## Calculated volume per atom and density of states near the Fermi level of crystals that contain germanium

Listed below are the volume per atom and density of states near the Fermi level of 11 crystals that contain germanium, as calculated using PBEsol and the unnamed code. The mean atomic mass listed in the table follows from the composition and requires no calculation.

| crystal | volume per atom (Å³) | DOS within 0.2 eV of the Fermi level (states/eV per atom) | mean atomic mass (u) |
|---|---|---|---|
| Si4GeC3 (P-4m2) | 12.34 | 0.179 | 27.63 |
| GeP3 (R-3m) | 17.03 | 0.217 | 41.39 |
| Cu2GeS3 (Imm2) | 17.95 | 0.097 | 49.32 |
| Ge3C (C2/m) | 16.51 | 0.319 | 57.48 |
| HfTi3Si3Ge (Pm) | 15.35 | 0.354 | 59.87 |
| Mo2GeC (P6_3/mmc) | 13.03 | 0.556 | 69.14 |
| GeSbCl (P3m1) | 25.73 | 0.318 | 76.61 |
| YGe3 (Cmcm) | 20.02 | 0.321 | 76.70 |
| VW2Si3Ge3 (Cm) | 13.89 | 0.329 | 80.09 |
| Pt4GeS5 (R-3m) | 15.80 | 0.446 | 101.33 |
| HfPtGe2 (Pmn2_1) | 17.54 | 0.366 | 129.71 |

The highest density of states near the Fermi level in the table is that of Mo2GeC, at 0.556 states/eV per atom, whereas Cu2GeS3, at 0.097 states/eV per atom, has the lowest. In general, a higher mean atomic mass is accompanied by a higher density of states near the Fermi level. One departure from the trend involves VW2Si3Ge3 and Mo2GeC: VW2Si3Ge3 has the higher mean atomic mass of the two (80.09 u versus 69.14 u) but the lower density of states near the Fermi level (0.329 states/eV per atom versus 0.556 states/eV per atom).